This table holds calculated values for 7 crystals with the wurtzite structure. It gives their elastic constant C44, elastic constant C33, lattice parameter c and minimum direct gap. AM05 in SIESTA 5.4.2 was used.

```
crystal  C44 (GPa)  C33 (GPa)  c (Å)  minimum direct gap (eV)
CdSe          12.7      78.77  7.087                     0.72
InP           26.9     126.22  6.858                     0.69
AlN          110.6     355.76  4.992                     4.24
CdS           14.5      85.71  6.757                     1.34
CdTe          10.3      61.37  7.579                     0.78
BSb           71.5     255.65  6.114                     1.44
AlSb          24.0     110.47  7.185                     1.06
```

If the crystals are sorted by the elastic constant C33, they are also sorted by the elastic constant C44. This holds for all of them. The elastic constant C33 ranges from 61.37 GPa for CdTe to 355.76 GPa for AlN.